### Entropy at 298 K, Grüneisen parameter and longitudinal speed of sound for a set of crystals that contain scandium

The table lists 10 crystals that contain scandium with their entropy at 298 K, Grüneisen parameter and longitudinal speed of sound. All values were calculated with PET-OMAD-S in UPET.

| crystal | structure | entropy at 298 K (J/(K·mol of atoms)) | Grüneisen parameter at 300 K | longitudinal speed of sound (km/s) |
|---|---|---|---|---|
| ScAu4 | I4/m | 42.6 | 2.892 | 3.6 |
| YScSb2 | P4/mmm | 38.3 | 1.704 | 4.4 |
| Sc2NiPd | Heusler | 37.2 | 1.902 | 5.1 |
| YSc3Ni4Bi4 | P-43m | 35.1 | 1.721 | 4.4 |
| ScInNi2 | Heusler | 34.5 | 2.011 | 5.0 |
| ScZr3Ru4 | Im-3m | 30.4 | 1.681 | 5.6 |
| Na3Sc2InS6 | C2/m | 30.0 | 1.346 | 5.4 |
| ScHfCo4Si4 | Cmmm | 22.8 | 1.589 | 6.5 |
| ScTiN2 | P4/mmm | 14.1 | 1.545 | 9.7 |
| Sc2TiB6 | R-3m | 10.6 | 1.192 | 10.8 |

As a rule, the entropy at 298 K is higher where the Grüneisen parameter is larger. The rule does not always hold. Among the departures from this tendency is ScInNi2. Its Grüneisen parameter of 2.011 exceeds the 1.704 of YScSb2, whereas its entropy at 298 K (34.5 J/(K·mol of atoms)) is lower than the 38.3 J/(K·mol of atoms) found for YScSb2.